**A table of crystals that contain aluminium with their maximum zone-centre phonon frequency without LO shift, density and volume per atom**

We calculated the maximum zone-centre phonon frequency without LO shift, density and volume per atom for 7 crystals that contain aluminium with PW91 in SIESTA. The results are given in the table.

```json
[
  {"crystal": "AlIn2SbAs2 (I-4m2)", "max. phonon at Γ, no LO shift (cm⁻¹)": 322, "density (g/cm³)": 4.93, "volume per atom (Å³)": 29.679},
  {"crystal": "AlInP2 (P-4m2)", "max. phonon at Γ, no LO shift (cm⁻¹)": 407, "density (g/cm³)": 3.56, "volume per atom (Å³)": 23.739},
  {"crystal": "Lu2MgAl (Heusler)", "max. phonon at Γ, no LO shift (cm⁻¹)": 241, "density (g/cm³)": 7.19, "volume per atom (Å³)": 23.156},
  {"crystal": "Al4As3P (Cm)", "max. phonon at Γ, no LO shift (cm⁻¹)": 407, "density (g/cm³)": 3.27, "volume per atom (Å³)": 23.064},
  {"crystal": "Al3P2N (I-4m2)", "max. phonon at Γ, no LO shift (cm⁻¹)": 523, "density (g/cm³)": 2.55, "volume per atom (Å³)": 17.052},
  {"crystal": "TaAlWC (R3m)", "max. phonon at Γ, no LO shift (cm⁻¹)": 684, "density (g/cm³)": 11.70, "volume per atom (Å³)": 14.332},
  {"crystal": "TiAlWC (R3m)", "max. phonon at Γ, no LO shift (cm⁻¹)": 690, "density (g/cm³)": 8.12, "volume per atom (Å³)": 13.834}
]
```

- Of all entries, TiAlWC had the highest maximum zone-centre phonon frequency without LO shift (690 cm⁻¹) and Lu2MgAl the lowest maximum zone-centre phonon frequency without LO shift (241 cm⁻¹).
- On the whole, the volume per atom was smaller where the maximum zone-centre phonon frequency without LO shift was higher.
- For AlIn2SbAs2 compared with Lu2MgAl, the tendency was reversed. The maximum zone-centre phonon frequency without LO shift was 322 cm⁻¹ against 241 cm⁻¹, while the volume per atom was 29.679 Å³ against 23.156 Å³, so AlIn2SbAs2 had the higher maximum zone-centre phonon frequency without LO shift and still the larger volume per atom.